# Calculated mean nearest-neighbour distance, band gap and density for crystals that contain tellurium

For this comparison I took 6 crystals that contain tellurium and calculated their mean nearest-neighbour distance, band gap and density with LDA, using SIESTA.

\begin{tabular}{lrrrr}
\hline
crystal & structure & mean nearest-neighbour distance (Å) & band gap (eV) & density (g/cm³) \\
\hline
PbTe & P6\_3/mmc & 3.122 & 0.983 & 6.8 \\
PbSb2Te4 & I-4m2 & 3.041 & 0.000 & 6.8 \\
Mg2Hg2Te3S & Pmm2 & 2.624 & 0.504 & 5.9 \\
WTeS & P-6m2 & 2.567 & 0.000 & 9.3 \\
Mo4Te4SeS3 & Pm & 2.510 & 0.405 & 6.9 \\
Pt4Te2Se3S3 & Pm & 2.446 & 0.000 & 9.3 \\
\hline
\end{tabular}

I find PbSb2Te4 and Mo4Te4SeS3 close in density (6.8 g/cm³ and 6.9 g/cm³) but well apart in band gap (0.000 eV and 0.405 eV). As a rule of thumb, the density and the band gap pull in opposite directions here: where the density is higher, the band gap tends to be smaller. The tendency does not hold for Mo4Te4SeS3 compared with PbSb2Te4. Although the density of Mo4Te4SeS3 is higher (6.9 g/cm³ against 6.8 g/cm³), its band gap, 0.405 eV, is larger than the 0.000 eV of PbSb2Te4.